We consider 8 crystals of space group P4/mmm. Their Young's modulus, Poisson's ratio and elastic constant C13 were computed in SevenNet 0.13.0 at the SevenNet-l3i5+D3(BJ) level and are listed below.

```
crystal	Young's modulus (GPa)	Poisson's ratio	C13 (GPa)
Ba2ZrPbO6	191.83	0.2574	72
NaLiTa2O6	261.47	0.2831	73
NaYSn2O6	200.82	0.2905	93
NaSn2BiO6	186.09	0.2971	96
CsN3	15.89	0.3461	11
CsRbF2	24.85	0.3565	7
RbN3	18.58	0.3569	12
KN3	18.78	0.3847	14
```

Crystals with a higher elastic constant C13 tend to have a higher Young's modulus as well. The rule is not strict. Compare NaSn2BiO6 and NaLiTa2O6. The elastic constant C13 of NaSn2BiO6 is higher, at 96 GPa against 73 GPa. Yet its Young's modulus is lower: 186.09 GPa against 261.47 GPa. A single element changes in the series KN3 14 GPa, RbN3 12 GPa, CsN3 11 GPa, each time to the one below it. The elastic constant C13 goes down each time. The mean elastic constant C13 is 84 GPa among the 4 crystals that contain oxygen. It is 11 GPa among all other entries.